All entries in the table come from PBEsol calculations in GPAW and give the change in volume per atom and distance to the site's neighbours of 10 point defects in crystals that contain tellurium.

| crystal | crystal structure | defect | change in volume (%) | mean distance to neighbours (Å) |
|---|---|---|---|---|
| Ca4Te3Se | Pm-3m | 12.5% Bi | 1.9 | 3.186 |
| SnPbTeSe | R3m | 25% Sb | -1.9 | 3.086 |
| Pb3TeSe2 | P-3m1 | 16.7% Ga, −1.5% biaxial strain in the (0001) plane | -3.1 | 2.933 |
| Li3TlTe3 | Pm-3m | Cd-doped, cell of 28 atoms | -1.4 | 2.885 |
| Zn3CdTe2Se2 | Cmm2 | Sb-doped, cell of 32 atoms | 0.6 | 2.885 |
| Ge4SnTe4Se | Cm | Sb-doped, cell of 30 atoms | -1.5 | 2.865 |
| ZnCdTe2 | P-4m2 | 6.25% Bi | 0.3 | 2.723 |
| Na6MnTe4 | P6_3mc | 12.5% Sb | -1.2 | 2.597 |
| Cd2Hg2Te3Se | P3m1 | As-doped, cell of 32 atoms | -0.5 | 2.583 |
| TeSO6 | R-3 | V-doped, cell of 32 atoms | -0.7 | 1.894 |

Within these crystals, the distance to the site's neighbours gives little guide to the change in volume per atom. Averaged over the 3 crystals that contain cadmium, the change in volume per atom is 0.1 %, against -1.1 % for the rest.